Table of lattice parameter b and lattice parameter a for crystals of space group Cmm2 that contain sulfur

This table covers 8 crystals of space group Cmm2 that contain sulfur. For each it gives lattice parameter b and lattice parameter a, as calculated with PET-OMAD-S using UPET.

```json
[
  {"crystal": "Cs4SnTe2S2", "b (Å)": 10.64, "a (Å)": 9.9446},
  {"crystal": "Na2Cd3Se2S2", "b (Å)": 8.85, "a (Å)": 8.5895},
  {"crystal": "NbAg3Te2S2", "b (Å)": 9.05, "a (Å)": 8.2622},
  {"crystal": "NbAu3Se2S2", "b (Å)": 8.57, "a (Å)": 8.2536},
  {"crystal": "Mg3CdSe2S2", "b (Å)": 8.25, "a (Å)": 8.2400},
  {"crystal": "Zn3CdTe2S2", "b (Å)": 8.29, "a (Å)": 8.2025},
  {"crystal": "TiVW2S8", "b (Å)": 8.16, "a (Å)": 8.1482},
  {"crystal": "Zn6Cd2Te2SeS5", "b (Å)": 8.05, "a (Å)": 8.0186}
]
```

At 9.9446 Å, the lattice parameter a of Cs4SnTe2S2 is the largest here. The lattice parameter a of Zn6Cd2Te2SeS5, 8.0186 Å, is the smallest. A larger lattice parameter b goes with a larger lattice parameter a in most cases here. One exception is NbAg3Te2S2 against Na2Cd3Se2S2. NbAg3Te2S2 has the larger lattice parameter b (9.05 Å against 8.85 Å), but its lattice parameter a is smaller: 8.2622 Å against 8.5895 Å.